Computed basal-plane product of resistivity and mean free path and lattice parameter a of selected crystals of space group I4/mmm that contain aluminium

For 7 crystals of space group I4/mmm that contain aluminium, the basal-plane product of resistivity and mean free path and lattice parameter a were calculated with PBEsol using GPAW 26.7.0, and the results are given below.

```
crystal  basal-plane product of resistivity and mean free path (×10⁻¹⁶ Ω m²)  a (Å)
Al                                                                      5.14  2.806
Al3Cu                                                                   5.97  3.902
Al3Ag                                                                   6.55  4.042
V2Al                                                                    7.80  3.101
TiAl3                                                                  14.17  3.821
TaAl3                                                                  56.13  3.834
NbAl3                                                                  79.23  3.826
```

For these crystals, knowing the basal-plane product of resistivity and mean free path says little about the lattice parameter a. The basal-plane product of resistivity and mean free path of NbAl3, 79.23 ×10⁻¹⁶ Ω m², is the largest value in the table, and that of Al, 5.14 ×10⁻¹⁶ Ω m², is the smallest.